Films with (100) faces: ionisation energy and band gap

For 12 films with (100) faces, the table reports the ionisation energy and band gap. These are calculated values: GPAW was used with HSE06@PBE throughout. Before these calculations, all structures were relaxed with a different method, r2SCAN.

\begin{tabular}{lrrrr}
\hline
crystal & crystal structure & film & ionisation energy (eV) & band gap (eV) \\
\hline
SiGe(100) & Ama2 & 9.8 Å, H-capped & 4.824 & 1.60 \\
AlGa2Sb3(100) & I-4m2 & 8.8 Å & 4.946 & 1.21 \\
AlGa4As5(100) & Imm2 & 8.1 Å & 5.417 & 1.69 \\
RbAuI3(100) & C2/m & 5.9 Å & 5.561 & 1.37 \\
ZrSeO(100) & P4/nmm & 3.6 Å & 6.100 & 2.40 \\
InAlN2(100) & Pna2\_1 & 8.6 Å & 6.102 & 2.07 \\
InTlS2(100) & I4/mcm & 15.5 Å & 6.328 & 1.61 \\
Cd5SeS4(100) & Imm2 & 6.2 Å & 6.460 & 2.54 \\
NaNO2(100) & Imm2 & 8.9 Å & 6.718 & 4.22 \\
ZnO(100) & P4\_2/mnm & 5.5 Å & 6.860 & 3.27 \\
Al2O3(100) & C2/m & 17.2 Å & 8.146 & 6.23 \\
Ga2O3(100) & C2/m & 11.9 Å & 8.328 & 3.94 \\
\hline
\end{tabular}

- The ionisation energy ranges from 4.824 eV for SiGe(100) to 8.328 eV for Ga2O3(100).
- There is a tendency, with some exceptions, for the band gap to be larger in crystals where the ionisation energy is higher.
- InTlS2(100) and ZrSeO(100) go against this tendency. The ionisation energy of InTlS2(100) (6.328 eV) is higher than that of ZrSeO(100) (6.100 eV), yet its band gap (1.61 eV) is smaller than the band gap of ZrSeO(100) (2.40 eV).
- For the 5 crystals in the table that contain oxygen, the ionisation energy averages 7.230 eV, while the remaining crystals average 5.663 eV.